Defect formation energy and gap between filled and empty levels of iodine vacancies

The values in the following table, the defect formation energy and gap between filled and empty levels of 8 iodine vacancies, were obtained from r2SCAN calculations in GPAW 26.7.0.

| crystal | crystal structure | defect | defect formation energy (eV) | gap between filled and empty levels (eV) |
|---|---|---|---|---|
| Y3C2I | P-3m1 | I vacancy, cell of 23 atoms | 3.26 | 0.00 |
| BiSI | Pnma | I vacancy, cell of 23 atoms | 2.24 | 0.00 |
| Cu4I3Cl | P-43m | I vacancy, cell of 31 atoms | 2.65 | 0.00 |
| Sr2H3I | P-3m1 | I vacancy, cell of 23 atoms | 4.03 | 0.10 |
| Mg2AlIN2 | I-4m2 | I vacancy, cell of 29 atoms | 1.93 | 0.45 |
| TlPbI3 | Cmcm | I vacancy (site 2 of 2), cell of 29 atoms | 2.70 | 0.47 |
| BaIF | P4/nmm | I vacancy, cell of 23 atoms | 3.97 | 0.66 |
| NaAlI4 | Pnma | I vacancy (site 1 of 3), cell of 23 atoms | 2.85 | 1.51 |

At 4.03 eV, the defect formation energy of the I vacancy in Sr2H3I is the highest in the table. At the other end stands the I vacancy in Mg2AlIN2, whose defect formation energy of 1.93 eV is the lowest. Knowing the gap between filled and empty levels of one of these crystals tells us little about its defect formation energy.

Here the defects carry no charge, and the energies refer to exchanging atoms with the pure elements.